Each row is one of 6 crystals that contain copper. The formation energy, longitudinal speed of sound and basal-plane product of resistivity and mean free path come from calculations with PBEsol. The program was the unnamed code.

```
crystal            formation energy (eV/atom)  longitudinal speed of sound (km/s)  basal-plane product of resistivity and mean free path (×10⁻¹⁶ Ω m²)
GaNiCu (P3m1)                          -0.058                               4.916                                                                  8.4
InCuAu2 (P4/mmm)                       -0.092                               3.478                                                                  8.9
CuPdSn2 (P-3m1)                        -0.313                               4.142                                                                  9.4
InCu2Au (P4/mmm)                       -0.057                               3.917                                                                  8.3
Ti3AlCu2 (P4/mmm)                      -0.192                               6.023                                                                  7.4
TiAlCoCu (P4mm)                        -0.373                               6.289                                                                  9.6
```

The basal-plane product of resistivity and mean free path ranges from 7.4 ×10⁻¹⁶ Ω m² for Ti3AlCu2 to 9.6 ×10⁻¹⁶ Ω m² for TiAlCoCu. Crystals with a higher formation energy tend to have a smaller basal-plane product of resistivity and mean free path. The rule is not strict. GaNiCu and Ti3AlCu2 break the pattern. With -0.058 eV/atom against -0.192 eV/atom, GaNiCu has the higher formation energy. Its basal-plane product of resistivity and mean free path of 8.4 ×10⁻¹⁶ Ω m² is larger than the 7.4 ×10⁻¹⁶ Ω m² of Ti3AlCu2.